### A look at distance to the site's neighbours and change in volume per atom in point defects in crystals that contain zirconium

Using VASP and PBEsol, we calculated the distance to the site's neighbours and change in volume per atom for 12 point defects in crystals that contain zirconium, and the table shows the results.

| crystal | crystal structure | defect | mean distance to neighbours (Å) | change in volume (%) |
|---|---|---|---|---|
| ZrRuAs | P-62m | Ta-doped, cell of 27 atoms | 3.012 | -0.8 |
| ZrNiP2 | P4/nmm | B-doped, cell of 32 atoms | 2.516 | -1.4 |
| ZrMoN2 | P-6 | 16.7% Pb | 2.411 | 2.2 |
| ZrHfTi2O8 | Imm2 | 25% Al | 1.955 | -1.0 |
| ZrTiRuN3 | P3m1 | 8.33% S | 2.393 | 6.2 |
| K2ZrWO6 | P4/mmm | Al-doped, cell of 40 atoms | 1.985 | -2.7 |
| ZrZn2 | cubic Laves | Ta-doped, cell of 24 atoms | 3.011 | -1.4 |
| ZrCo2 | cubic Laves | 12.5% Nb | 2.815 | -0.9 |
| ZrTa4C5 | R-3m | Nb-doped, cell of 40 atoms | 2.261 | -0.7 |
| ZrSiS | P4/nmm | Cl-doped, cell of 24 atoms | 2.728 | 0.5 |
| ZrHf3C2N2 | Pmm2 | 12.5% O | 2.356 | 0.1 |
| Zr2HfN3 | P-3m1 | 8.33% C | 2.260 | 0.7 |

No crystal in the table exceeds the distance to the site's neighbours of Ta-doped ZrRuAs, at 3.012 Å, and none falls below that of ZrHfTi2O8 with 25% Al, at 1.955 Å. Knowing the change in volume per atom of a crystal here tells you little about its distance to the site's neighbours. Split the table in two. The 3 crystals that contain hafnium average 2.190 Å in distance to the site's neighbours, the others 2.570 Å.